# Distance to the site's neighbours, density of states near the Fermi level and change in volume per atom across point defects in crystals that contain nitrogen

This covers 15 point defects in crystals that contain nitrogen. For each one the table gives distance to the site's neighbours, density of states near the Fermi level and change in volume per atom, calculated with PBEsol in the unnamed plane-wave code.

```
crystal    crystal structure                                            defect  mean distance to neighbours (Å)  DOS within 0.4 eV of the Fermi level (states/eV per atom)  change in volume (%)
NbN                  WC type                        Co-doped, cell of 36 atoms                             2.29                                                       0.21                -0.858
Ni2Cu2N               P4/mmm                                            25% Al                             1.94                                                       0.49                 1.766
MoN                   P6_3mc                        Sb-doped, cell of 32 atoms                             2.35                                                       0.48                 2.669
VWN2                    Pmm2                        Nb-doped, cell of 32 atoms                             2.15                                                       0.44                 1.587
WN                  P6_3/mmc                        Sb-doped, cell of 32 atoms                             2.40                                                       0.35                 2.651
TaN                  WC type  25% Hf, −2.4% biaxial strain in the (0001) plane                             2.22                                                       0.32                 0.466
ScTi3N4                 R-3m                                          8.33% Nb                             2.15                                                       0.35                 0.867
TaMoN2                   P-6                        In-doped, cell of 36 atoms                             2.24                                                       0.43                 1.457
TaWMo2N4               P-6m2                        Mn-doped, cell of 32 atoms                             2.22                                                       0.34                -0.381
ZrMoN2                 P-6m2                                           8.33% W                             2.10                                                       0.42                -0.003
TaMoN                 P4/nmm                        Nb-doped, cell of 24 atoms                             2.21                                                       0.29                 0.041
In6PN5                  P3m1                        Sn-doped, cell of 48 atoms                             2.12                                                       0.09                 0.204
ZrTi3CrN5               I4mm                                          16.7% Sn                             2.18                                                       0.46                 4.012
TiTaNb2N4               P3m1                        Zr-doped, cell of 32 atoms                             2.23                                                       0.32                 0.756
Zr2HfTiN4               P2/m                                             25% S                             2.50                                                       0.35                13.019
```

Ni2Cu2N with 25% Al has the highest density of states near the Fermi level, at 0.49 states/eV per atom. Sn-doped In6PN5 has the lowest, at 0.09 states/eV per atom. Change in volume per atom and density of states near the Fermi level tend to go together. Where the change in volume per atom is larger, the density of states near the Fermi level is usually higher too. Zr-doped TiTaNb2N4 and ZrMoN2 with 8.33% W go against this. Zr-doped TiTaNb2N4 has the larger change in volume per atom of the two (0.756 % against -0.003 %), but its density of states near the Fermi level is lower: 0.32 states/eV per atom against 0.42 states/eV per atom.